We use FLEUR to calculate, with WC, the net spin moments per atom of 19 crystals of space group Cmmm. The table collects the results. PBEsol supplies the relaxed structures on which these calculations rest. We obtain the mean atomic mass from the formula alone, not from the calculations.

| crystal | mean atomic mass (u) | net moment per atom (μB) |
|---|---|---|
| FeCo2Sn3 | 88.31 | 0.3 |
| CoW5 | 163.02 | 0.3 |
| Al3Fe5 | 45.02 | 0.4 |
| MnCo2Pd5 | 88.11 | 1.1 |
| Fe2Ni2Pt3Rh | 114.65 | 1.2 |
| HfTi2TaO8 | 48.60 | 0.1 |
| MnPt5 | 171.72 | 0.7 |
| SrEu | 119.79 | 0.0 |
| MnCo2Pt5 | 143.53 | 1.0 |
| La4NiCuO8 | 57.56 | 0.1 |
| GdCo3Ni2 | 75.24 | 2.0 |
| NbV3O8 | 31.14 | 0.3 |
| Fe7Ni | 56.20 | 1.9 |
| HfTi2NbO8 | 41.26 | 0.1 |
| HfVSe4 | 90.89 | 0.2 |
| MnFe2Ni2Pt3 | 108.66 | 1.4 |
| FeW | 119.84 | 0.0 |
| MnCo2Ni5 | 58.28 | 1.1 |
| MnPt7 | 177.56 | 0.5 |

Knowing the net spin moment per atom of a crystal in this table tells us little about its mean atomic mass.